### Longitudinal speed of sound and shear modulus of crystals that contain potassium

The longitudinal speed of sound and shear modulus shown below for 13 crystals that contain potassium were calculated with PET-OMat-S, with every run done in UPET.

```
crystal                   longitudinal speed of sound (km/s)  shear modulus (GPa)
K2ReI6 (Fm-3m)                                         1.837                 3.31
KNa2Bi (Heusler)                                       2.704                 9.36
K2CuPbBr6 (Fm-3m)                                      2.820                 5.65
KGeI3 (cubic perovskite)                               3.024                10.57
K4SnP2 (R-3m)                                          3.286                 7.38
K4CdP2 (R-3m)                                          3.522                 7.84
KN3 (R-3m)                                             3.807                 4.89
KHgCO3F (P-6m2)                                        3.905                16.25
KLiSe (P4/nmm)                                         3.964                15.08
KBiO3 (cubic perovskite)                               5.258                66.19
KNiF3 (cubic perovskite)                               5.772                39.34
KTiH3 (cubic perovskite)                               5.823                27.46
K2IrMoO6 (P4/mmm)                                      6.856                96.19
```

Where the longitudinal speed of sound is higher, the shear modulus is usually higher too. Compare KN3 and KNa2Bi. The longitudinal speed of sound of KN3 (3.807 km/s) is higher than that of KNa2Bi (2.704 km/s), but the shear modulus of KN3 (4.89 GPa) is lower than that of KNa2Bi (9.36 GPa). Averaged over the 3 crystals that contain oxygen, the shear modulus is 59.54 GPa. For the remaining crystals the mean is 13.09 GPa.